Below are the formation energy, mean nearest-neighbour distance and maximum atomic spin moment of 13 crystals of four elements. All values were calculated with PBEsol, using VASP 6.6.1.

| crystal | structure | formation energy (eV/atom) | mean nearest-neighbour distance (Å) | max. spin moment of an atom (μB) |
|---|---|---|---|---|
| La2MnAlO6 | C2/m | −3.05 | 1.9982 | 3.51 |
| BaCoCO2 | P4/mmm | −0.61 | 2.0961 | 0.78 |
| Al4CoNi2Rh | Imma | −0.74 | 2.4855 | 0.41 |
| Gd2AlGaO6 | Cm | −3.03 | 1.9436 | 6.78 |
| Zr3Co3SiGe2 | P-62m | −0.79 | 2.5135 | 0.23 |
| Sr2NiMoO6 | Fm-3m | −2.32 | 2.0895 | 1.55 |
| TiCu2SnO6 | R3 | −1.57 | 1.9651 | 0.63 |
| MnCdB4H16 | Cmm2 | 0.00 | 1.3037 | 4.30 |
| TiV3Pd4Si4 | Pm | −0.65 | 2.4241 | 0.79 |
| HfTi2VO8 | P-4m2 | −3.07 | 1.9458 | 0.86 |
| NbFeCo3Cu3 | P-4m2 | 0.05 | 2.4965 | 2.82 |
| GdAlGa2O6 | Cm | −2.57 | 1.8794 | 6.78 |
| Ca3HfCrO7 | I4mm | −2.90 | 2.0356 | 1.81 |

The largest mean nearest-neighbour distance belongs to Zr3Co3SiGe2 (2.5135 Å), the smallest mean nearest-neighbour distance to MnCdB4H16 (1.3037 Å). A larger mean nearest-neighbour distance generally goes with a smaller maximum atomic spin moment.

Compare NbFeCo3Cu3 with TiCu2SnO6: the mean nearest-neighbour distance is 2.4965 Å and 1.9651 Å, so NbFeCo3Cu3 has the larger mean nearest-neighbour distance. The maximum atomic spin moment of NbFeCo3Cu3 (2.82 μB) is nevertheless larger than that of TiCu2SnO6 (0.63 μB). With mean nearest-neighbour distance values of 1.9436 Å and 1.9651 Å, Gd2AlGaO6 and TiCu2SnO6 are nearly alike in this respect, yet their maximum atomic spin moment is 6.78 μB and 0.63 μB, respectively.